For 19 point defects in crystals that contain indium, the outward shift of the neighbours, defect formation energy and maximum shift of a host atom were calculated with PET-MAD-S 1.6, using UPET. The results are collected in the following table.

| crystal | crystal structure | defect | mean outward shift of neighbours (Å) | defect formation energy (eV) | max. shift of a host atom (Å) |
|---|---|---|---|---|---|
| AlInSbP | R3m | Al-on-Sb antisite, cell of 28 atoms | -0.06 | 0.5 | 0.377 |
| LuMgGa3In3 | P-4m2 | Mg vacancy, cell of 31 atoms | -0.08 | 0.4 | 0.212 |
| ScTaInC | P6_3mc | Sc-on-Ta antisite, +0.8% biaxial strain in the (0001) plane, cell of 32 atoms | 0.05 | -0.3 | 0.071 |
| YInN2 | P4/mmm | Y-on-In antisite, cell of 32 atoms | 0.02 | -4.4 | 0.044 |
| Sr2Al7In | C222 | Sr vacancy, cell of 29 atoms | -0.02 | 2.9 | 0.057 |
| In2Ag3Au3 | Pmm2 | Ag-on-Au antisite (next to 6 Ag and 6 Au), cell of 32 atoms | -0.01 | 0.0 | 0.016 |
| GaInBAs3 | P3m1 | In-on-Ga antisite, cell of 24 atoms | 0.12 | 0.6 | 0.120 |
| AlGa2InSb4 | R3m | Ga vacancy (site 2 of 2), cell of 31 atoms | -0.26 | 2.4 | 0.364 |
| Ga2In2SbAs3 | R3m | Ga-on-As antisite (next to 3 Ga and 1 In), cell of 32 atoms | -0.07 | 1.6 | 0.086 |
| Al2GaInO6 | R3 | Al-on-In antisite, cell of 40 atoms | -0.16 | -3.3 | 0.218 |
| Al2GaIn3Sb6 | Cm | Sb vacancy (site 6 of 6), cell of 35 atoms | -0.71 | 3.3 | 3.096 |
| Li4In2CdPd | R3m | Cd vacancy, cell of 31 atoms | -0.03 | 1.0 | 0.148 |
| In2Te3 | Immm | Te vacancy (site 4 of 4), cell of 29 atoms | -0.03 | -1.1 | 0.156 |
| AlGaIn2N4 | I-4 | Al-on-In antisite (site 1 of 2), cell of 32 atoms | -0.19 | -2.5 | 0.196 |
| In5Sb2P3 | R3m | P-on-In antisite (site 5 of 5), cell of 30 atoms | -0.13 | 2.7 | 0.284 |
| In4Te3 | R-3m | Te vacancy (site 2 of 2), cell of 27 atoms | -0.15 | 1.7 | 0.569 |
| Al5In | C2/m | Al vacancy (site 1 of 3), cell of 35 atoms | -0.04 | 0.5 | 0.326 |
| Nb2InC | P6_3/mmc | C-on-In antisite, cell of 32 atoms | -0.02 | 3.4 | 0.098 |
| In6As5P | Cm | In vacancy (site 3 of 6), cell of 35 atoms | -0.29 | 3.9 | 0.305 |

The largest outward shift of the neighbours in the table was that of the In-on-Ga antisite in GaInBAs3, 0.12 Å, and the smallest was that of the Sb vacancy in Al2GaIn3Sb6, -0.71 Å. As a tendency, the maximum shift of a host atom decreased across the table as the outward shift of the neighbours increased. This did not hold for the Al-on-Sb antisite in AlInSbP and the Al-on-In antisite in AlGaIn2N4. The outward shift of the neighbours of the Al-on-Sb antisite in AlInSbP was larger (-0.06 Å against -0.19 Å), while its maximum shift of a host atom was larger (0.377 Å against 0.196 Å). The mean outward shift of the neighbours was -0.25 Å for the 5 crystals that contain antimony and -0.06 Å for the others. Energies of the neutral defects were calculated for atoms exchanged with the pure elements.